For this exercise I calculated the volume per atom and Poisson's ratio of 10 crystals of four elements with PET-OMat-S, running UPET 0.3.1, and collected the results in the table below.

```
crystal,structure,volume per atom (Å³),Poisson's ratio
NbCrRu4N6,P-3m1,9.75,0.383
CaFeSbF,P4/nmm,18.18,0.370
NbAlCoNi,Pmmm,13.39,0.361
Pt2Ir2Si3Ge,Pm,15.28,0.317
HfTaCrN3,P3m1,10.32,0.301
HfTaAlN3,P3m1,10.39,0.295
InBSbN,P3m1,17.81,0.286
Ga2In2Sb3As,Pmm2,31.50,0.271
TaNb3PN3,Pm,12.34,0.253
Zr2CrMo5N8,P2/m,10.41,0.249
```

Poisson's ratio does not follow volume per atom here in any way I can make out. The highest Poisson's ratio in the table belongs to NbCrRu4N6 (0.383), the lowest to Zr2CrMo5N8 (0.249).